# Results for crystals of space group P4mm: formation energy, density of states near the Fermi level and mean nearest-neighbour distance

This table holds calculated formation energy, density of states near the Fermi level and mean nearest-neighbour distance for 7 crystals of space group P4mm. The calculations used WC and were run in SIESTA 5.4.2.

| crystal | formation energy (eV/atom) | DOS within 0.2 eV of the Fermi level (states/eV per atom) | mean nearest-neighbour distance (Å) |
|---|---|---|---|
| Cu3Te2 | 0.06 | 0.40 | 2.5953 |
| TaCuRhRu | -0.28 | 0.44 | 2.6183 |
| Cu3Se2 | -0.04 | 0.50 | 2.4598 |
| Cu3S2 | -0.18 | 0.59 | 2.3017 |
| TaAlRhRu | -0.68 | 0.60 | 2.6199 |
| Al3FeNi3Ag | -0.37 | 0.63 | 2.4747 |
| ZnAl3FeNi3 | -0.48 | 0.65 | 2.4650 |

The formation energy and the density of states near the Fermi level tend to move in opposite directions in this set. Cu3Se2 does not follow this: its formation energy is higher than that of TaCuRhRu (-0.04 eV/atom against -0.28 eV/atom), yet its density of states near the Fermi level is higher (0.50 states/eV per atom against 0.44 states/eV per atom). In this set, ZnAl3FeNi3 has the highest density of states near the Fermi level and Cu3Te2 the lowest density of states near the Fermi level, with values of 0.65 states/eV per atom and 0.40 states/eV per atom.